### The density of states near the Fermi level and change in volume per atom of point defects in crystals that contain carbon

The density of states near the Fermi level and change in volume per atom of 10 point defects in crystals that contain carbon were calculated with PBEsol by means of VASP. The values are reported in the table below.

| crystal | crystal structure | defect | DOS within 0.4 eV of the Fermi level (states/eV per atom) | change in volume (%) |
|---|---|---|---|---|
| Zr2Al4C5 | R-3m | 8.33% In | 0.172 | 1.815 |
| Zr2CN | P4/mmm | 16.7% Hf | 0.250 | -0.728 |
| Hf5Nb3C8 | P4/mmm | 6.25% P | 0.278 | 2.786 |
| HfTaNbC3 | Imm2 | 6.67% N | 0.285 | -0.290 |
| HfC | rock salt | 25% W | 0.286 | -5.147 |
| WSiC2 | P3m1 | In-doped, cell of 32 atoms | 0.301 | 1.887 |
| Ti3GeC2 | P6_3/mmc | As-doped, cell of 48 atoms | 0.319 | -0.105 |
| TiMo3C2N2 | P-3m1 | 12.5% O | 0.368 | -0.293 |
| MoSiC2 | P-4m2 | 25% B | 0.571 | 3.628 |
| Ti6P5C | P2/m | 10% O | 0.572 | -3.339 |

Among the crystals listed, MoSiC2 with 25% B has the largest change in volume per atom, at 3.628 %, whereas the smallest change in volume per atom, -5.147 %, belongs to HfC with 25% W. Within this set of crystals, the density of states near the Fermi level shows no evident dependence on the change in volume per atom.